Calculations with PBE+D3(BJ) in CP2K 2026.2 yield the band gap, density, mean nearest-neighbour distance and maximum zone-centre phonon frequency without LO shift of the 15 crystals that contain silicon in the table.

| crystal | band gap (eV) | density (g/cm³) | mean nearest-neighbour distance (Å) | max. phonon at Γ, no LO shift (cm⁻¹) |
|---|---|---|---|---|
| Ba3Si (P6_3/mcm) | 0.0 | 3.3 | 3.22 | 193.69 |
| Ca2Hg3Si (R-3m) | 0.0 | 8.5 | 3.05 | 234.25 |
| Ca2Si (Pnma) | 0.2 | 2.2 | 3.00 | 269.11 |
| SrSi2 (P6/mmm) | 0.0 | 3.7 | 2.66 | 419.00 |
| SiGeSn2 (P-4m2) | 0.0 | 5.0 | 2.63 | 322.05 |
| CdSiAs2 (I-42d) | 0.6 | 5.0 | 2.44 | 386.18 |
| SiAsCl (Ima2) | 0.9 | 2.9 | 2.30 | 500.35 |
| SiS2 (P4_2/nmc) | 1.4 | 2.5 | 2.15 | 650.57 |
| Si2GeC (P-4m2) | 0.0 | 3.9 | 2.06 | 623.34 |
| Si3C (R3m) | 0.0 | 2.8 | 2.01 | 723.82 |
| Si4GeC3 (P-43m) | 0.0 | 3.7 | 1.99 | 658.28 |
| SiC (wurtzite) | 2.3 | 3.3 | 1.88 | 842.58 |
| ZnSiN2 (P-6m2) | 0.0 | 4.3 | 1.82 | 714.36 |
| SiGeO4 (Cmmm) | 2.6 | 5.2 | 1.82 | 860.89 |
| SiC (Pnnm) | 0.4 | 3.1 | 1.74 | 943.23 |

On the whole, the mean nearest-neighbour distance falls as the maximum zone-centre phonon frequency without LO shift rises, though not in every case. An exception is SiC (wurtzite): its maximum zone-centre phonon frequency without LO shift is higher than that of ZnSiN2 (842.58 cm⁻¹ against 714.36 cm⁻¹), yet its mean nearest-neighbour distance is larger (1.88 Å against 1.82 Å). The mean maximum zone-centre phonon frequency without LO shift is 758.25 cm⁻¹ for the 5 crystals that contain carbon and 455.05 cm⁻¹ for all others. In the table, the highest maximum zone-centre phonon frequency without LO shift belongs to SiC (Pnnm) (943.23 cm⁻¹) and the lowest maximum zone-centre phonon frequency without LO shift to Ba3Si (193.69 cm⁻¹).